Using VASP 6.6.1 with r2SCAN, the mean nearest-neighbour distance and bulk modulus were calculated for 13 crystals of three elements, and the table below presents them side by side.

| crystal | structure | mean nearest-neighbour distance (Å) | bulk modulus (GPa) |
|---|---|---|---|
| Ba3GeO | Pm-3m | 2.91 | 42.2 |
| HgPbTe2 | P4/mmm | 3.16 | 43.0 |
| CdPb2Te3 | P-3m1 | 3.16 | 45.7 |
| Sn2TeS | P4/mmm | 3.06 | 48.8 |
| Al6Sb5As | P-62m | 2.73 | 68.7 |
| NbCu3S4 | I-42m | 2.29 | 85.4 |
| W2S5O | I4/mmm | 2.18 | 117.1 |
| Sr2Ti2O5 | P4/mmm | 2.13 | 143.5 |
| NbAl6Mo | Cmmm | 2.69 | 144.2 |
| NbAl5Pt2 | I4/mmm | 2.59 | 147.8 |
| ZrAl2B6 | R-3m | 1.99 | 201.4 |
| AlGa2N3 | I-4m2 | 1.92 | 204.2 |
| CdSiO3 | R-3c | 1.90 | 257.6 |

The two ends of the table in bulk modulus are CdSiO3, with 257.6 GPa, and Ba3GeO, with 42.2 GPa, the former having the highest bulk modulus and the latter the lowest bulk modulus. Crystals with a larger mean nearest-neighbour distance tend to have a lower bulk modulus, although this is a tendency rather than a strict rule. CdPb2Te3 and Ba3GeO run against this tendency. CdPb2Te3 has the larger mean nearest-neighbour distance (3.16 Å against 2.91 Å), while its bulk modulus of 45.7 GPa is higher than the 42.2 GPa of Ba3GeO. The same reversal appears when NbAl6Mo is compared with NbCu3S4. The mean nearest-neighbour distance of NbAl6Mo, 2.69 Å, is larger than that of NbCu3S4, 2.29 Å, whereas the bulk modulus of NbAl6Mo is higher, at 144.2 GPa against 85.4 GPa. The 3 crystals that contain tellurium have a mean bulk modulus of 45.8 GPa, compared with 141.2 GPa for the remaining ones.